The table lists the lattice parameter c and minimum direct gap of 7 crystals of space group C222, calculated with r2SCAN+rVV10 in the unnamed code.

| crystal | c (Å) | minimum direct gap (eV) |
|---|---|---|
| Si2SnO6 | 5.85 | 4.0 |
| Ge2CO6 | 5.48 | 4.3 |
| ZrTi3O8 | 5.42 | 2.6 |
| ZrSi2O6 | 5.99 | 5.7 |
| Si2GeO6 | 5.64 | 5.4 |
| TiGe2O6 | 6.03 | 4.8 |
| Ge2SnO6 | 6.12 | 3.3 |

The data give no sign of a clear connection between lattice parameter c and minimum direct gap. The minimum direct gap ranges from 2.6 eV for ZrTi3O8 to 5.7 eV for ZrSi2O6.